Computed maximum shift of a host atom, defect formation energy, density of states near the Fermi level and outward shift of the neighbours of point defects in crystals that contain tin

We calculated the maximum shift of a host atom, defect formation energy, density of states near the Fermi level and outward shift of the neighbours of 13 point defects in crystals that contain tin with PBEsol in VASP 6.6.1. The table gives the values.

| crystal | crystal structure | defect | max. shift of a host atom (Å) | defect formation energy (eV) | DOS within 0.4 eV of the Fermi level (states/eV per atom) | mean outward shift of neighbours (Å) |
|---|---|---|---|---|---|---|
| Si3GeSnC3 | Cm | Si-on-Ge antisite, cell of 32 atoms | 0.03 | -0.13 | 0.14 | -0.023 |
| Si4GeSn3 | P3m1 | Ge-on-Si antisite (site 3 of 4), cell of 32 atoms | 0.04 | -0.11 | 0.06 | 0.038 |
| Zr2SnC | P6_3/mmc | C vacancy, cell of 31 atoms | 0.07 | 3.09 | 0.46 | 0.069 |
| InAg9AuSn | P4mm | Ag vacancy (next to 8 Ag and 4 Au), cell of 23 atoms | 0.08 | 0.88 | 0.30 | -0.048 |
| Ni2AuSn | Heusler | Ni-on-Sn antisite, cell of 32 atoms | 0.08 | 1.48 | 0.64 | -0.029 |
| Si2GeSnC2 | Cm | Sn-on-Ge antisite, cell of 36 atoms | 0.15 | 1.26 | 0.13 | 0.123 |
| VFe2Sn | Heusler | Sn-on-Fe antisite, cell of 32 atoms | 0.15 | 3.37 | 0.98 | 0.140 |
| MgCu4Sn | F-43m | Sn-on-Cu antisite, cell of 24 atoms | 0.16 | 1.43 | 0.23 | 0.069 |
| MgRuSn4 | I4/mcm | Ru-on-Mg antisite, cell of 24 atoms | 0.16 | 1.11 | 0.34 | -0.081 |
| Si4Ge2SnC3 | P3m1 | Si-on-C antisite (next to 3 Si and 1 Sn), cell of 30 atoms | 0.31 | -1.04 | 0.18 | 0.272 |
| CdSnSb2 | R3m | Sb vacancy (next to 1 Cd and 3 Sn), cell of 27 atoms | 0.48 | 1.31 | 0.35 | -0.287 |
| TiSn3Se4S4 | C2/m | S vacancy (next to 2 Sn and 1 Ti), cell of 23 atoms | 0.53 | 0.96 | 0.22 | 0.213 |
| Si2Sn | P3m1 | Sn vacancy (site 2 of 4), cell of 35 atoms | 0.82 | 2.11 | 0.23 | -0.746 |

Of the crystals in the table, the Si-on-C antisite in Si4Ge2SnC3 had the largest outward shift of the neighbours, at 0.272 Å, and the Sn vacancy in Si2Sn the smallest outward shift of the neighbours, at -0.746 Å. Within this set, knowing the outward shift of the neighbours of a crystal said little about its density of states near the Fermi level.

Defects carried no charge in these calculations. Their energies were referenced to the pure elements, which served as the source and sink of the exchanged atoms.